**Calculated distance to the site's neighbours and maximum gap near the Fermi level for point defects in crystals that contain oxygen**

Using VASP 6.6.1 at the PBEsol level, we have calculated the distance to the site's neighbours and maximum gap near the Fermi level of 6 point defects in crystals that contain oxygen, and the table below sets them side by side.

\begin{tabular}{lrrrr}
\hline
crystal & crystal structure & defect & mean distance to neighbours (Å) & max. gap near the Fermi level (eV) \\
\hline
SnO2 & Pa-3 & Sb-doped, cell of 24 atoms & 2.062 & 0.44 \\
ZnHgSeSO8 & Pm & N-doped, cell of 24 atoms & 1.820 & 0.62 \\
Mg2Zn3CdO6 & Cm & 11.1\% Ga & 1.887 & 0.98 \\
GeSnO4 & P-42\_1m & Ga-doped, cell of 24 atoms & 1.991 & 1.32 \\
ZrO2 & Pca2\_1 & 25\% Nb & 2.105 & 2.96 \\
YIO & – & Cl-doped, sheet, cell of 24 atoms & 2.519 & 3.38 \\
\hline
\end{tabular}

The table suggests that the distance to the site's neighbours generally follows the maximum gap near the Fermi level: crystals whose maximum gap near the Fermi level is larger mostly have a distance to the site's neighbours that is larger too. Mg2Zn3CdO6 with 11.1% Ga is one case that doesn't fit. Its maximum gap near the Fermi level of 0.98 eV is larger than the 0.44 eV of Sb-doped SnO2. Its distance to the site's neighbours of 1.887 Å is smaller than the 2.062 Å of Sb-doped SnO2. Of the crystals in the table, Cl-doped YIO has the largest maximum gap near the Fermi level, 3.38 eV, and Sb-doped SnO2 the smallest, 0.44 eV.